For 9 lead vacancies in crystals that contain lead, the table gives the outward shift of the neighbours, defect formation energy and maximum shift of a host atom as calculated in UPET 0.3.1 at the PET-OMat-S level.

\begin{tabular}{lrrrrr}
\hline
crystal & crystal structure & defect & mean outward shift of neighbours (Å) & defect formation energy (eV) & max. shift of a host atom (Å) \\
\hline
InPt5Pb & P4/mmm & Pb vacancy, cell of 27 atoms & -0.047 & 3.20 & 0.1 \\
Li4PbSe2I2 & P4/mmm & Pb vacancy, cell of 35 atoms & 0.049 & 2.41 & 0.1 \\
SrCa6Pb & P4/mmm & Pb vacancy, cell of 31 atoms & 0.088 & 2.33 & 0.3 \\
Pb2SeS & R-3m & Pb vacancy, cell of 27 atoms & 0.144 & 1.86 & 0.2 \\
PbTe & rock salt & Pb vacancy, cell of 31 atoms & 0.025 & 1.72 & 0.1 \\
Mg3Pb4Se4S3 & R3m & Pb vacancy (site 1 of 4), cell of 41 atoms & 0.049 & 1.48 & 0.2 \\
PbSnS2 & C2/m & Pb vacancy, cell of 31 atoms & 0.138 & 1.10 & 0.2 \\
Si3Ge6SnPb2 & P31m & Pb vacancy, cell of 35 atoms & -0.596 & 0.93 & 0.8 \\
GePb3C2 & P3m1 & Pb vacancy (next to 1 C), cell of 23 atoms & 0.033 & -0.49 & 0.7 \\
\hline
\end{tabular}

The outward shift of the neighbours ranges from -0.596 Å for the Pb vacancy in Si3Ge6SnPb2 to 0.144 Å for the Pb vacancy in Pb2SeS. No clear trend links the outward shift of the neighbours to the defect formation energy across these crystals.

The defects carry no charge. Atoms removed or added are exchanged with the pure elements.